Listed are 10 point defects in crystals that contain aluminium with their outward shift of the neighbours, defect formation energy, maximum shift of a host atom and gap between filled and empty levels, all calculated with r2SCAN as implemented in VASP.

| crystal | crystal structure | defect | mean outward shift of neighbours (Å) | defect formation energy (eV) | max. shift of a host atom (Å) | gap between filled and empty levels (eV) |
|---|---|---|---|---|---|---|
| AlGa4In3P8 | Pm | Ga-on-In antisite (site 1 of 3), cell of 32 atoms | −0.1 | −0.3 | 0.14 | 1.437 |
| Al2GaInSb4 | I-42m | Ga-on-Al antisite, cell of 32 atoms | 0.0 | 0.1 | 0.01 | 0.867 |
| Al2Ga4As3P3 | P3m1 | P-on-Al antisite (next to 4 P), cell of 36 atoms | 0.0 | 3.4 | 0.09 | 0.294 |
| Al6SbAs5 | P3m1 | As-on-Al antisite (site 4 of 6), cell of 48 atoms | 0.1 | 2.6 | 0.13 | 0.223 |
| AlGa2InSb4 | Cm | Ga-on-Al antisite, cell of 32 atoms | 0.0 | 0.1 | 0.01 | 0.162 |
| AlGa5Sb2As4 | Cm | As vacancy (site 2 of 4), cell of 23 atoms | −0.2 | 2.8 | 0.83 | 0.000 |
| Al7As6P | R3m | As vacancy (site 4 of 6), cell of 41 atoms | −0.2 | 4.6 | 0.31 | 0.000 |
| Y3Sc2AlN6 | P3m1 | N vacancy (site 1 of 6), cell of 35 atoms | 0.1 | 3.2 | 0.21 | 0.000 |
| GaAlP2 | Cm | P vacancy (site 2 of 6), cell of 35 atoms | −0.1 | 4.0 | 0.31 | 0.000 |
| Al6As3PN2 | P31m | N vacancy, cell of 35 atoms | 0.0 | 4.0 | 0.53 | 0.000 |

The defect formation energies span −0.3 eV (the Ga-on-In antisite in AlGa4In3P8) to 4.6 eV (the As vacancy in Al7As6P). Crystals with a higher defect formation energy mostly have a smaller gap between filled and empty levels, though not without exception. Compare the P-on-Al antisite in Al2Ga4As3P3 with the Ga-on-Al antisite in AlGa2InSb4: the defect formation energy is 3.4 eV against 0.1 eV, while the gap between filled and empty levels is 0.294 eV against 0.162 eV, so the gap between filled and empty levels of the P-on-Al antisite in Al2Ga4As3P3 is larger despite its higher defect formation energy. For the 3 crystals that contain indium, the mean defect formation energy comes to 0.0 eV, while the other crystals give 3.5 eV.